**Calculated effective electron mass, minimum direct gap and volume per atom for crystals of three elements**

The table covers 14 crystals of three elements. For each one it lists the effective electron mass, minimum direct gap and volume per atom, as calculated in VASP with r2SCAN-L.

```json
[
  {"crystal": "CaSiF6 (Fm-3m)", "electron mass (mₑ)": 0.6, "minimum direct gap (eV)": 7.8, "volume per atom (Å³)": 15.200},
  {"crystal": "Li3PO4 (I-42m)", "electron mass (mₑ)": 0.6, "minimum direct gap (eV)": 7.0, "volume per atom (Å³)": 9.471},
  {"crystal": "AsNO (I2_12_12_1)", "electron mass (mₑ)": 0.5, "minimum direct gap (eV)": 3.1, "volume per atom (Å³)": 14.877},
  {"crystal": "Sc2CdO4 (R3m)", "electron mass (mₑ)": 0.5, "minimum direct gap (eV)": 2.4, "volume per atom (Å³)": 13.399},
  {"crystal": "SbNO (I2_12_12_1)", "electron mass (mₑ)": 0.5, "minimum direct gap (eV)": 1.5, "volume per atom (Å³)": 19.633},
  {"crystal": "ZrGaAu (half-Heusler)", "electron mass (mₑ)": 0.4, "minimum direct gap (eV)": 0.7, "volume per atom (Å³)": 20.652},
  {"crystal": "ZnBeS2 (I-42d)", "electron mass (mₑ)": 0.4, "minimum direct gap (eV)": 3.5, "volume per atom (Å³)": 16.802},
  {"crystal": "B5As4P (R3m)", "electron mass (mₑ)": 0.3, "minimum direct gap (eV)": 2.5, "volume per atom (Å³)": 13.358},
  {"crystal": "B2SbAs (Cm)", "electron mass (mₑ)": 0.3, "minimum direct gap (eV)": 0.7, "volume per atom (Å³)": 15.925},
  {"crystal": "In2Ge2O7 (C2/m)", "electron mass (mₑ)": 0.3, "minimum direct gap (eV)": 2.2, "volume per atom (Å³)": 13.115},
  {"crystal": "Zn3TeS2 (P3m1)", "electron mass (mₑ)": 0.2, "minimum direct gap (eV)": 0.6, "volume per atom (Å³)": 22.453},
  {"crystal": "NbGaPt (half-Heusler)", "electron mass (mₑ)": 0.1, "minimum direct gap (eV)": 0.6, "volume per atom (Å³)": 18.447},
  {"crystal": "NbInPt (half-Heusler)", "electron mass (mₑ)": 0.1, "minimum direct gap (eV)": 0.5, "volume per atom (Å³)": 20.504},
  {"crystal": "MgHgTe2 (I-42d)", "electron mass (mₑ)": 0.1, "minimum direct gap (eV)": 1.1, "volume per atom (Å³)": 34.742}
]
```

Here minimum direct gap and volume per atom tend to go in opposite directions: where the minimum direct gap is larger, the volume per atom is mostly smaller. CaSiF6 and In2Ge2O7 run against this: CaSiF6 has the larger minimum direct gap (7.8 eV against 2.2 eV), yet its volume per atom is larger (15.200 Å³ against 13.115 Å³). It helps to group the crystals. Those that contain oxygen, 5 in all, have a mean volume per atom of 14.099 Å³, while the others come to 19.787 Å³.